This table collects calculated volume per atom and formation energy for 9 crystals that contain gold. The calculations used PBEsol and were carried out in GPAW 26.7.0.

```json
[
  {"crystal": "NaAuTe4 (P2/c)", "volume per atom (Å³)": 30.7, "formation energy (eV/atom)": -0.23},
  {"crystal": "InAu2Sb3 (P3m1)", "volume per atom (Å³)": 29.2, "formation energy (eV/atom)": 0.05},
  {"crystal": "In2AgAuSn6 (C2)", "volume per atom (Å³)": 24.7, "formation energy (eV/atom)": -0.07},
  {"crystal": "In3Au2Bi (R3m)", "volume per atom (Å³)": 24.6, "formation energy (eV/atom)": -0.19},
  {"crystal": "NaAuS (P6_3/mmc)", "volume per atom (Å³)": 20.7, "formation energy (eV/atom)": -0.53},
  {"crystal": "CuAuSn2 (Imm2)", "volume per atom (Å³)": 20.5, "formation energy (eV/atom)": -0.15},
  {"crystal": "Cu2AuAsS4 (P-42m)", "volume per atom (Å³)": 19.3, "formation energy (eV/atom)": -0.11},
  {"crystal": "AuPd (Imma)", "volume per atom (Å³)": 15.9, "formation energy (eV/atom)": -0.06},
  {"crystal": "BeAu (CsCl type)", "volume per atom (Å³)": 12.7, "formation energy (eV/atom)": -0.18}
]
```

The volume per atom and the formation energy show no clear relation in this table. Averaged over the 3 crystals that contain indium, the volume per atom is 26.2 Å³. For the rest of the table the mean is 20.0 Å³.